Table of density and band gap for crystals of space group Fd-3m

The following table reports calculated density and band gap for 14 crystals of space group Fd-3m. The calculations were made with LDA, and Quantum ESPRESSO 7.5 was used throughout. With LDA, calculated band gaps generally fall below those found by measurement.

| crystal | density (g/cm³) | band gap (eV) |
|---|---|---|
| AgRuO3 | 7.06 | 0.00 |
| RbNb2O6 | 4.35 | 0.00 |
| RbCr2O6 | 4.29 | 0.00 |
| LiAl | 1.86 | 0.00 |
| WMo | 15.25 | 0.00 |
| VW | 13.93 | 0.00 |
| V2C | 6.02 | 0.00 |
| Nb | 8.63 | 0.00 |
| Co | 9.25 | 0.00 |
| RbW2O6 | 6.80 | 0.00 |
| AgIrO3 | 9.45 | 0.00 |
| TaW | 18.79 | 0.00 |
| AgSbO3 | 6.95 | 0.26 |
| Sn3N4 | 7.56 | 0.69 |

At the upper end of the range in density stands TaW, with 18.79 g/cm³. At the lower end stands LiAl, with 1.86 g/cm³. For the crystals listed, knowledge of the band gap gives little indication of the density. The mean density is 13.69 g/cm³ for the 4 crystals that contain tungsten, as against 6.54 g/cm³ for the rest of the table.